The table below lists degree of spin polarisation near the Fermi level and density of states near the Fermi level for 10 crystals that contain oxygen, calculated with SCAN in VASP 6.6.1. Structural relaxation was done beforehand with PBEsol. Unlike the other columns, the mean atomic mass is taken from the formula rather than calculated.

| crystal | mean atomic mass (u) | degree of spin polarisation (%) | DOS within 0.2 eV of the Fermi level (states/eV per atom) |
|---|---|---|---|
| La2NiGeO6 (P4/mmm) | 51 | 1 | 0.0 |
| Cd2FeAgO4 (P2/m) | 57 | 9 | 0.1 |
| LaFe2PbO6 (R32) | 55 | 20 | 0.2 |
| SrVO3 (cubic perovskite) | 37 | 87 | 0.3 |
| TiAl2BiO6 (R32) | 41 | 100 | 0.3 |
| ScFeO3 (R3m) | 30 | 44 | 0.4 |
| Sr2CdOsO6 (Fm-3m) | 57 | 100 | 0.4 |
| TiTaO4 (Cmmm) | 49 | 71 | 0.4 |
| ScTiAl2O6 (R3) | 24 | 100 | 0.4 |
| HfVO4 (R-3m) | 49 | 100 | 0.5 |

In most pairs of crystals, the one with the higher density of states near the Fermi level also has the higher degree of spin polarisation near the Fermi level. ScFeO3 and TiAl2BiO6 go against this tendency. ScFeO3 has the higher density of states near the Fermi level (0.4 states/eV per atom against 0.3 states/eV per atom), yet its degree of spin polarisation near the Fermi level is lower (44 % against 100 %).